The table lists the density and transverse speed of sound of 11 crystals that contain aluminium. All values were calculated with PET-OMAD-S in UPET 0.3.1.

```
crystal,structure,density (g/cm³),transverse speed of sound (km/s)
Ba2SrAl3Si3H3,R3,3.722,3.17
AlGa4P5,I-4m2,3.791,3.41
Al3SbAs2,Cm,3.922,2.89
GaAl3As4,I-42m,4.087,3.00
Al4Sb3As,R3m,4.135,2.65
Al3GaAg4S8,C2,4.195,2.14
Ti3Al,Cu3Au type,4.398,3.19
AlIn5P6,P-4m2,4.447,2.69
AlIn7Sb3As2P3,Pm,5.212,2.16
AlIn6Sb7,R3m,5.504,1.97
Al4CuIr,P4/mmm,6.117,2.40
```

The table shows a tendency. A higher density usually comes with a lower transverse speed of sound. Ti3Al and Al3SbAs2 go against this tendency. Ti3Al has the higher density, 4.398 g/cm³ against 3.922 g/cm³. Yet its transverse speed of sound is higher, 3.19 km/s against 2.89 km/s. The mean transverse speed of sound is 2.27 km/s for the 3 crystals that contain indium. For the rest it is 2.86 km/s.